C-axis product of resistivity and mean free path, mean nearest-neighbour distance, electron mean free path at 300 K and maximum zone-centre phonon frequency without LO shift for crystals of space group R-3m

This table holds calculated c-axis product of resistivity and mean free path, mean nearest-neighbour distance, electron mean free path at 300 K and maximum zone-centre phonon frequency without LO shift for 7 crystals of space group R-3m. The method was r2SCAN, and the program was the unnamed code.

```
crystal,c-axis product of resistivity and mean free path (×10⁻¹⁶ Ω m²),mean nearest-neighbour distance (Å),electron mean free path at 300 K (nm),"max. phonon at Γ, no LO shift (cm⁻¹)"
CuPt,15.27,2.646,27.88,237.86
ZrVC2,8.84,2.180,2.11,695.67
ZrTiC2,24.12,2.242,18.38,695.67
TiTaC2,9.21,2.195,6.26,731.55
TaSiC2,9.13,2.096,5.89,751.41
TiVC2,9.61,2.103,3.96,751.55
TaAlC2,20.48,2.180,7.72,760.80
```

Of all entries, CuPt shows the longest electron mean free path at 300 K, 27.88 nm. At the other end is ZrVC2, with 2.11 nm. A longer electron mean free path at 300 K usually goes with a larger c-axis product of resistivity and mean free path in this table. CuPt goes against this. Its electron mean free path at 300 K is longer than that of ZrTiC2 (27.88 nm against 18.38 nm). Yet its c-axis product of resistivity and mean free path is smaller (15.27 ×10⁻¹⁶ Ω m² against 24.12 ×10⁻¹⁶ Ω m²).